### Table of maximum shift of a host atom and defect formation energy for phosphorus interstitials

Calculations with r2SCAN in VASP give the maximum shift of a host atom and defect formation energy of the 14 phosphorus interstitials shown in the table.

```
crystal     crystal structure                            defect  max. shift of a host atom (Å)  defect formation energy (eV)
Na4HgP2                  R-3m  P interstitial, cell of 29 atoms                          2.393                          1.19
Al3As2P                 I-4m2  P interstitial, cell of 31 atoms                          1.226                          3.56
Al5GaAs3P3               P3m1  P interstitial, cell of 49 atoms                          1.105                          3.49
BP                   wurtzite  P interstitial, cell of 37 atoms                          1.081                          9.07
Al3SbPN                    Cm  P interstitial, cell of 37 atoms                          1.073                          1.36
AlIn6As6P                  Cm  P interstitial, cell of 29 atoms                          0.936                          2.22
AlGaAsP                   R3m  P interstitial, cell of 29 atoms                          0.919                          3.20
Ta2O5                    Cmmm  P interstitial, cell of 29 atoms                          0.889                          3.23
CdP2                   Pna2_1  P interstitial, cell of 25 atoms                          0.875                          2.30
Al2In3AsP4                 Cm  P interstitial, cell of 31 atoms                          0.779                          3.67
RuP2                     Pnnm  P interstitial, cell of 25 atoms                          0.496                          6.19
NaCdP                  P6_3mc  P interstitial, cell of 25 atoms                          0.368                          1.11
WP                    WC type  P interstitial, cell of 37 atoms                          0.332                          5.66
Ir2P             antifluorite  P interstitial, cell of 25 atoms                          0.112                          2.49
```

Maximum shift of a host atom and defect formation energy are not clearly related in these crystals.

Each defect is neutral, and its energy assumes that atoms are exchanged with the pure elements.